The table below lists the maximum gap near the Fermi level and maximum shift of a host atom of 8 point defects in crystals that contain aluminium, all calculated with PBE in VASP.

```json
[
  {"crystal": "Al2Ga3InP6", "crystal structure": "Pm", "defect": "Al vacancy (site 1 of 2), cell of 23 atoms", "max. gap near the Fermi level (eV)": 1.50, "max. shift of a host atom (Å)": 0.88},
  {"crystal": "ScAl2InN4", "crystal structure": "Pm", "defect": "Sc interstitial, cell of 33 atoms", "max. gap near the Fermi level (eV)": 1.06, "max. shift of a host atom (Å)": 0.87},
  {"crystal": "Al8Sb3As2P3", "crystal structure": "P3m1", "defect": "Sb-on-Al antisite (next to 1 As and 3 Sb), cell of 48 atoms", "max. gap near the Fermi level (eV)": 0.38, "max. shift of a host atom (Å)": 0.85},
  {"crystal": "AlGa3In2N6", "crystal structure": "Pm", "defect": "In-on-Ga antisite (site 1 of 3), cell of 24 atoms", "max. gap near the Fermi level (eV)": 0.53, "max. shift of a host atom (Å)": 0.15},
  {"crystal": "AlAs", "crystal structure": "zinc blende", "defect": "As-on-Al antisite, cell of 54 atoms", "max. gap near the Fermi level (eV)": 0.36, "max. shift of a host atom (Å)": 0.13},
  {"crystal": "Al2GaAs2P", "crystal structure": "P3m1", "defect": "P-on-As antisite (next to 4 Al), cell of 24 atoms", "max. gap near the Fermi level (eV)": 1.27, "max. shift of a host atom (Å)": 0.07},
  {"crystal": "AlGa2N3", "crystal structure": "P3m1", "defect": "Al-on-Ga antisite (site 3 of 4), cell of 36 atoms", "max. gap near the Fermi level (eV)": 2.30, "max. shift of a host atom (Å)": 0.06},
  {"crystal": "Al4Ga3As7", "crystal structure": "R3m", "defect": "Al-on-Ga antisite (site 1 of 3), cell of 42 atoms", "max. gap near the Fermi level (eV)": 0.87, "max. shift of a host atom (Å)": 0.01}
]
```

The maximum shift of a host atom and the maximum gap near the Fermi level do not appear to be related in any clear way for these crystals.